### Computed density, lattice parameter a, c-axis product of resistivity and mean free path and basal-plane Drude plasma energy across crystals of space group P4/nmm

This brief covers 15 crystals of space group P4/nmm. Their density, lattice parameter a, c-axis product of resistivity and mean free path and basal-plane Drude plasma energy were calculated with PBE, run in VASP 6.6.1.

| crystal | density (g/cm³) | a (Å) | c-axis product of resistivity and mean free path (×10⁻¹⁶ Ω m²) | basal-plane Drude plasma energy (eV) |
|---|---|---|---|---|
| PdIrGe | 12.8 | 3.9014 | 13.052 | 4.68 |
| TiPdGe | 7.7 | 3.8063 | 25.828 | 6.72 |
| NiPdGe | 9.5 | 3.6416 | 33.168 | 3.27 |
| SnPb | 9.0 | 3.4963 | 8.853 | 9.14 |
| ZrAg | 8.1 | 3.4944 | 16.073 | 4.54 |
| InSn | 6.9 | 3.2711 | 10.100 | 8.72 |
| AgMo | 9.9 | 3.2663 | 9.515 | 5.27 |
| VW | 13.2 | 3.0970 | 6.202 | 7.03 |
| CuPt | 15.5 | 2.7669 | 13.601 | 7.07 |
| PtRh | 16.7 | 2.7495 | 5.768 | 7.61 |
| NiPt | 15.7 | 2.7265 | 7.129 | 6.66 |
| RhIr | 17.2 | 2.7252 | 4.596 | 8.92 |
| IrRu | 17.2 | 2.7122 | 5.004 | 9.52 |
| NiRu | 10.7 | 2.6359 | 6.435 | 7.18 |
| NiTc | 10.3 | 2.6284 | 5.907 | 7.32 |

Values of basal-plane Drude plasma energy range from 3.27 eV for NiPdGe to 9.52 eV for IrRu. As a tendency, a larger c-axis product of resistivity and mean free path goes with a lower basal-plane Drude plasma energy.

InSn and VW run against this: InSn has the larger c-axis product of resistivity and mean free path (10.100 ×10⁻¹⁶ Ω m² against 6.202 ×10⁻¹⁶ Ω m²), yet its basal-plane Drude plasma energy is higher, 8.72 eV against 7.03 eV. Splitting the table, the 3 crystals that contain germanium give a mean basal-plane Drude plasma energy of 4.89 eV, and the rest give 7.42 eV.